Calculated outward shift of the neighbours and maximum shift of a host atom of phosphorus vacancies

This section reports calculated outward shift of the neighbours and maximum shift of a host atom for 12 phosphorus vacancies. All values were obtained with r2SCAN as implemented in VASP 6.6.1.

| crystal | crystal structure | defect | mean outward shift of neighbours (Å) | max. shift of a host atom (Å) |
|---|---|---|---|---|
| ZrP | rock salt | P vacancy, cell of 31 atoms | 0.133 | 0.1 |
| AlGa4In3P8 | Pm | P vacancy (site 2 of 8), cell of 31 atoms | -0.003 | 0.5 |
| Ga4As3P | Amm2 | P vacancy, cell of 31 atoms | -0.136 | 0.4 |
| Al6P5N | P31m | P vacancy (site 1 of 2), cell of 35 atoms | -0.167 | 0.4 |
| Al5GaP6 | P31m | P vacancy (site 1 of 3), cell of 35 atoms | -0.167 | 0.2 |
| Y2PF3 | Cmmm | P vacancy, cell of 23 atoms | 0.056 | 0.2 |
| AlBP2 | P3m1 | P vacancy (site 5 of 6), cell of 47 atoms | 0.307 | 0.3 |
| TaNb3P4 | C2 | P vacancy (site 3 of 3), cell of 31 atoms | 0.023 | 0.0 |
| AlInB2P4 | R3m | P vacancy (next to 1 Al and 3 B), cell of 31 atoms | 0.585 | 0.9 |
| RuP2 | Pnnm | P vacancy, cell of 23 atoms | 0.177 | 0.3 |
| B2PN | R3m | P vacancy, cell of 27 atoms | -0.202 | 0.4 |
| Al2Ga3InP3N3 | P31m | P vacancy (next to 1 Al and 3 Ga), cell of 35 atoms | -0.090 | 0.4 |

No crystal in the table exceeds the outward shift of the neighbours of the P vacancy in AlInB2P4, which is 0.585 Å, and none falls below that of the P vacancy in B2PN, which is -0.202 Å. No clear relation between the outward shift of the neighbours and the maximum shift of a host atom can be seen in this table. Dividing the table into the 3 crystals that contain nitrogen and the remainder gives mean outward shifts of the neighbours of -0.153 Å and 0.108 Å, respectively.